**Calculated mean nearest-neighbour distance and band gap of crystals of space group P31m**

The data set covers 11 crystals of space group P31m. Their mean nearest-neighbour distance and band gap are computed values, from r2SCAN calculations run in the unnamed plane-wave code.

| crystal | mean nearest-neighbour distance (Å) | band gap (eV) |
|---|---|---|
| Mg5CdTe6 | 2.80 | 2.7 |
| AlGa3In2Sb6 | 2.69 | 0.0 |
| SiGe6Sn5 | 2.54 | 0.0 |
| MgZn3Cd2Se6 | 2.50 | 1.6 |
| Sc2AlGa3As6 | 2.48 | 1.2 |
| In6As5N | 2.44 | 0.0 |
| Hf3W3C5N | 2.23 | 0.0 |
| In6AsN5 | 2.20 | 0.0 |
| Si6Ge5C | 2.19 | 0.4 |
| Ga6AsN5 | 1.99 | 1.4 |
| Al6AsN5 | 1.94 | 3.5 |

- Mg5CdTe6 has the largest mean nearest-neighbour distance of all entries, at 2.80 Å. At the other end is Al6AsN5, with 1.94 Å.
- The band gap of a crystal here gives little indication of its mean nearest-neighbour distance.
- For Al6AsN5 1.94 Å, Ga6AsN5 1.99 Å, In6AsN5 2.20 Å, the mean nearest-neighbour distance increases without interruption as the changing element moves down its group.